Crystals that contain iridium: computed maximum zone-centre phonon frequency without LO shift, density and density of states near the Fermi level

For 12 crystals that contain iridium, the maximum zone-centre phonon frequency without LO shift, density and density of states near the Fermi level given here come from PBEsol calculations run in the unnamed code.

| crystal | max. phonon at Γ, no LO shift (cm⁻¹) | density (g/cm³) | DOS within 0.2 eV of the Fermi level (states/eV per atom) |
|---|---|---|---|
| K2IrF6 (P-3m1) | 598.58 | 4.80 | 0.807 |
| Sc4Zn2CuIr (R-3m) | 249.18 | 6.88 | 0.548 |
| Y4Zn2CuIr (R-3m) | 173.73 | 7.46 | 0.553 |
| IrRuSi2 (P4/mmm) | 418.66 | 11.37 | 0.659 |
| IrO2 (rutile) | 750.36 | 11.81 | 0.468 |
| PtIrSi2 (P2_1/m) | 444.26 | 12.70 | 0.132 |
| ThIr2Si2 (P4/nmm) | 440.11 | 13.13 | 0.517 |
| Cu3Ir (P6_3/mmc) | 259.21 | 13.13 | 0.945 |
| Al2PtIr (Heusler) | 321.81 | 13.19 | 0.599 |
| ThZnIr (P-62m) | 184.43 | 13.64 | 0.658 |
| PaIr3 (Cu3Au type) | 173.02 | 20.38 | 0.466 |
| PtIr (P4/mmm) | 194.15 | 22.12 | 1.363 |

Knowing the density of states near the Fermi level of a crystal here says little about its maximum zone-centre phonon frequency without LO shift. Averaged over the 3 crystals that contain silicon, the density of states near the Fermi level is 0.436 states/eV per atom, compared with 0.712 states/eV per atom for the rest.